Using LDA in SIESTA 5.4.2, we calculated the density of states near the Fermi level, work function and maximum atomic spin moment of 16 films with (100) faces, and the results are listed below. Before these calculations, the crystal structures were relaxed with PBE.

| crystal | crystal structure | film | DOS within 0.2 eV of the Fermi level (states/eV per atom) | work function (eV) | max. spin moment of an atom (μB) |
|---|---|---|---|---|---|
| Ni2Au(100) | C2/m | 13.1 Å | 1.6 | 5.322 | 0.67 |
| FeCo(100) | Cmmm | 9.9 Å | 1.2 | 3.983 | 3.03 |
| FeCoNi(100) | I4mm | 6.2 Å | 1.1 | 4.383 | 2.95 |
| Fe3Ni2Pt(100) | Cmmm | 5.5 Å | 1.1 | 4.742 | 3.16 |
| Fe2CoNi(100) | Imm2 | 7.4 Å | 1.0 | 4.226 | 3.01 |
| MnFe2Co3(100) | – | 8 Å, Mn at the surface | 1.0 | 3.854 | 4.02 |
| MnCoAs2(100) | Pmn2_1 | 6.9 Å | 0.7 | 4.803 | 3.35 |
| NaMnP(100) | P4/nmm | 7.5 Å | 0.7 | 3.141 | 2.77 |
| Mn2GaSi(100) | Pmn2_1 | 5.8 Å | 0.6 | 4.628 | 3.41 |
| CoRuSi2(100) | P2_1 | 13.8 Å | 0.6 | 4.596 | 0.46 |
| CaMn5S6(100) | C2/m | 16.6 Å | 0.5 | 4.738 | 4.33 |
| VO2(100) | rutile | 11.5 Å | 0.5 | 6.051 | 1.23 |
| MnPBr(100) | Pca2_1 | 11.7 Å | 0.5 | 6.168 | 3.98 |
| TiVO4(100) | I-4m2 | 7.5 Å | 0.5 | 5.001 | 0.98 |
| Ru3W3S2O10(100) | – | 10 Å, S at the surface | 0.4 | 5.067 | 0.53 |
| TaVO4(100) | Cmmm | 6.6 Å | 0.3 | 4.751 | 1.46 |

Of all entries, CaMn5S6(100) has the largest maximum atomic spin moment at 4.33 μB, and CoRuSi2(100) has the smallest maximum atomic spin moment at 0.46 μB. In this table, work function and maximum atomic spin moment show no clear relation to each other. On average, the maximum atomic spin moment is 3.64 μB for the 6 crystals that contain manganese, and 1.75 μB for the others.